Films that contain cobalt: density of states near the Fermi level and work function

The following table gives calculated values for the density of states near the Fermi level and work function of 12 films that contain cobalt. All values come from PBEsol calculations performed in VASP.

```
crystal,crystal structure,film,DOS within 0.2 eV of the Fermi level (states/eV per atom),work function (eV)
V3Co2RuSi3(100),Imm2,5.8 Å,1.001,4.51
FeCo2Ni(100),I-4m2,3.5 Å,1.315,4.74
Co3B(010),Pnma,9.8 Å,1.166,4.23
CoCu4(100),–,"7 Å, Cu at the surface",0.873,4.77
Co2NiMo2Si4(11-20),P3m1,5.6 Å,0.646,4.58
CoPdSiGe(100),P2_1,9.4 Å,0.487,4.64
Al6CoNiRu4(010),Cmmm,12.4 Å,0.702,4.87
TiAl2Co(11-20),R3m,8.5 Å,0.809,3.58
MnCo3Ru2(001),–,"12 Å, Mn at the surface",1.411,4.72
ZnCoSO(11-20),P3m1,5.2 Å,0.518,5.01
Ta10CoNiMo8(110),–,"9 Å, Ni at the surface",0.815,4.71
TiAl2CoNi2(010),Amm2,6.2 Å,0.676,4.71
```

Of all the entries, MnCo3Ru2(001) shows the highest density of states near the Fermi level (1.411 states/eV per atom) and CoPdSiGe(100) the lowest (0.487 states/eV per atom). In these data the work function shows no consistent dependence on the density of states near the Fermi level. For TiAl2Co(11-20) the density of states near the Fermi level is 0.809 states/eV per atom and for Ta10CoNiMo8(110) it is 0.815 states/eV per atom, nearly the same value, but the work function is 3.58 eV for the former and 4.71 eV for the latter.